Results for crystals that contain carbon: elastic constant C33, elastic constant C12 and formation energy

For 11 crystals that contain carbon, the elastic constant C33, elastic constant C12 and formation energy were calculated with PET-MAD-S 1.6 using UPET, and the table gives the results.

| crystal | C33 (GPa) | C12 (GPa) | formation energy (eV/atom) |
|---|---|---|---|
| LiHgC12 (P6/mmm) | 11.2 | 114 | −0.08 |
| Si14GeC (P-42m) | 159.6 | 65 | 0.08 |
| Ca3Hf3Si2C2 (P-4m2) | 211.6 | 45 | −0.28 |
| VSbC2 (P6_3mc) | 252.1 | 105 | 0.70 |
| HfTaSiC (R3m) | 262.9 | 98 | −0.68 |
| ZrSi4C5 (I-4) | 312.9 | 128 | −0.20 |
| Ta2NbSiC4 (P3m1) | 318.6 | 130 | −0.11 |
| TiTaNbC3 (P3m1) | 396.6 | 114 | −0.86 |
| WMoSiC (P3m1) | 407.9 | 135 | −0.14 |
| TiMo3CN3 (P3m1) | 523.0 | 158 | −0.74 |
| NbW2CN2 (P-6m2) | 610.0 | 177 | −0.61 |

The elastic constant C33 and the elastic constant C12 mostly rise together across the table. Compare HfTaSiC with LiHgC12: the elastic constant C33 is 262.9 GPa against 11.2 GPa, while the elastic constant C12 is 98 GPa against 114 GPa, so HfTaSiC has the lower elastic constant C12 despite the higher elastic constant C33. Of the crystals listed, 3 contain niobium. Their mean elastic constant C33 is 441.7 GPa, while that of the others is 267.6 GPa. Of all entries, NbW2CN2 reaches the highest elastic constant C33 (610.0 GPa) and LiHgC12 the lowest (11.2 GPa).